# Point defects in crystals that contain sodium and their gap between filled and empty levels and maximum atomic spin moment

We calculated the gap between filled and empty levels and maximum atomic spin moment of 7 point defects in crystals that contain sodium with PBE, using Quantum ESPRESSO, and the results are listed below.

| crystal | crystal structure | defect | gap between filled and empty levels (eV) | max. spin moment of an atom (μB) |
|---|---|---|---|---|
| Na5LiF6 | P-3m1 | Na vacancy (site 3 of 3), cell of 35 atoms | 0.000 | 0.1 |
| K2NaGaP2 | Ibam | Na vacancy, cell of 23 atoms | 0.000 | 0.1 |
| NaYZnN2 | I4mm | Au-doped, cell of 25 atoms | 0.000 | 0.3 |
| Na6Sn2S7 | C2/c | Nb-doped, cell of 30 atoms | 0.133 | 0.3 |
| NaGaSi2O6 | C2/c | 12.5% Sb | 0.175 | 0.2 |
| NaLiNb2O6 | R3 | Hg-doped, cell of 40 atoms | 0.205 | 0.2 |
| NaLuO2 | I4_1/amd | Pb-doped, cell of 32 atoms | 0.490 | 0.1 |

The 3 crystals that contain oxygen have a mean gap between filled and empty levels of 0.290 eV. For the others the mean is 0.033 eV. Knowing the maximum atomic spin moment of one of these crystals tells you little about its gap between filled and empty levels.